The table brings together 9 films that contain silicon and their ionisation energy, minimum direct gap and electron affinity, every figure the result of a calculation with HSE06@PBE, run in GPAW. Each structure had first been relaxed with PBEsol, a separate method from that used for the calculations themselves.

| crystal | crystal structure | film | ionisation energy (eV) | minimum direct gap (eV) | electron affinity (eV) |
|---|---|---|---|---|---|
| SiGeO4(001) | C2 | 19.0 Å | 9.7 | 4.735 | 4.968 |
| SiO2(010) | Pna2_1 | 10.6 Å | 9.4 | 5.655 | 3.774 |
| Ga2SiGeO7(010) | Cm | 4.1 Å | 7.7 | 3.471 | 4.222 |
| Al2SiGeO7(010) | Cm | 3.9 Å | 7.1 | 2.962 | 4.136 |
| ZrSiSO3(110) | – | 9 Å, S at the surface | 7.1 | 3.646 | 3.654 |
| Al2SiO5(001) | Cmcm | 4.5 Å | 6.6 | 4.623 | 2.055 |
| ZnSiN2(11-20) | P3m1 | 4.6 Å | 6.6 | 2.533 | 4.025 |
| SiC(10-10) | P6_3mc | 10.7 Å, H-capped | 5.6 | 3.573 | 2.028 |
| Si3GeC2(100) | C2 | 14.9 Å | 5.5 | 0.748 | 4.732 |

On the whole, crystals with a larger minimum direct gap also have a higher ionisation energy, though the rule is not strict. One pair that breaks the pattern is Al2SiO5(001) and Ga2SiGeO7(010). Although Al2SiO5(001) has a larger minimum direct gap (4.623 eV, compared with 3.471 eV for Ga2SiGeO7(010)), its ionisation energy is lower (6.6 eV, compared with 7.7 eV). Another pair that goes against the trend is SiC(10-10) and Al2SiGeO7(010). Although SiC(10-10) has a larger minimum direct gap (3.573 eV, against 2.962 eV for Al2SiGeO7(010)), its ionisation energy is lower: 5.6 eV as opposed to 7.1 eV.